Computed volume per atom and formation energy of crystals of space group R-3m that contain fluorine

Tabulated are calculated volume per atom and formation energy (SevenNet-l3i5, SevenNet 0.13.0) for 18 crystals of space group R-3m that contain fluorine.

```json
[
  {"crystal": "ZrCdF6", "volume per atom (Å³)": 10.09, "formation energy (eV/atom)": -2.70},
  {"crystal": "Ba2CuO2F", "volume per atom (Å³)": 22.67, "formation energy (eV/atom)": -2.39},
  {"crystal": "InCuF4", "volume per atom (Å³)": 12.88, "formation energy (eV/atom)": -1.91},
  {"crystal": "NaHF2", "volume per atom (Å³)": 12.36, "formation energy (eV/atom)": -2.28},
  {"crystal": "BaSnF4", "volume per atom (Å³)": 18.68, "formation energy (eV/atom)": -3.07},
  {"crystal": "CaPbF4", "volume per atom (Å³)": 15.96, "formation energy (eV/atom)": -3.19},
  {"crystal": "SrSnF4", "volume per atom (Å³)": 16.81, "formation energy (eV/atom)": -3.12},
  {"crystal": "SrPbF4", "volume per atom (Å³)": 17.37, "formation energy (eV/atom)": -3.21},
  {"crystal": "KNaF2", "volume per atom (Å³)": 16.24, "formation energy (eV/atom)": -2.74},
  {"crystal": "KBiF4", "volume per atom (Å³)": 17.72, "formation energy (eV/atom)": -2.65},
  {"crystal": "YOF", "volume per atom (Å³)": 13.56, "formation energy (eV/atom)": -3.87},
  {"crystal": "Na3Li2F5", "volume per atom (Å³)": 11.14, "formation energy (eV/atom)": -2.81},
  {"crystal": "LiHF2", "volume per atom (Å³)": 8.90, "formation energy (eV/atom)": -2.34},
  {"crystal": "CaSnF4", "volume per atom (Å³)": 15.47, "formation energy (eV/atom)": -3.10},
  {"crystal": "Cs2ZrZn3F12", "volume per atom (Å³)": 17.80, "formation energy (eV/atom)": -2.87},
  {"crystal": "La2YH6F3", "volume per atom (Å³)": 15.79, "formation energy (eV/atom)": -1.70},
  {"crystal": "ScAuF4", "volume per atom (Å³)": 13.85, "formation energy (eV/atom)": -2.65},
  {"crystal": "LuTeF", "volume per atom (Å³)": 23.54, "formation energy (eV/atom)": -2.51}
]
```

Among these crystals, La2YH6F3 shows the highest formation energy and YOF the lowest, with −1.70 eV/atom and −3.87 eV/atom. The volume per atom appears unrelated to the formation energy within this set. Despite similar formation energies, −2.70 eV/atom and −2.74 eV/atom, the volume per atom of ZrCdF6 (10.09 Å³) differs clearly from that of KNaF2 (16.24 Å³).